## Calculated lattice parameter c, birefringence and volume per atom of crystals of space group P-42_1m that contain oxygen

We calculated the lattice parameter c, birefringence and volume per atom of 8 crystals of space group P-42_1m that contain oxygen. The method was PBE, and the program was VASP.

| crystal | c (Å) | birefringence, extraordinary less ordinary index | volume per atom (Å³) |
|---|---|---|---|
| SiGeO4 | 5.6114 | 0.0701 | 8.9 |
| HfSiO4 | 5.9975 | 0.1027 | 10.3 |
| ZrSiO4 | 6.0571 | 0.1085 | 10.4 |
| HfGeO4 | 6.1805 | 0.1235 | 11.2 |
| HfTiO4 | 6.2011 | 0.1500 | 11.7 |
| ZrTiO4 | 6.2471 | 0.1601 | 11.9 |
| HfSnO4 | 6.4845 | 0.1271 | 12.7 |
| ZrHfO4 | 6.4919 | 0.1400 | 12.9 |

The birefringence and the lattice parameter c tend to rise together. A higher birefringence usually comes with a larger lattice parameter c. HfSnO4 and HfTiO4 are a counterexample. With 0.1500 against 0.1271, HfTiO4 has the higher birefringence. But its lattice parameter c is smaller: 6.2011 Å, against 6.4845 Å for HfSnO4. A further case does not fit either. For ZrTiO4 the birefringence is 0.1601, and for ZrHfO4 it is 0.1400. The birefringence of ZrTiO4 is therefore higher. Its lattice parameter c, however, is smaller: 6.2471 Å for ZrTiO4 and 6.4919 Å for ZrHfO4. The birefringence averages 0.0938 over the 3 crystals that contain silicon. Over the other crystals it averages 0.1401. In the series HfSiO4 0.1027, HfGeO4 0.1235, HfSnO4 0.1271, one element moves down its group. The birefringence rises at each step.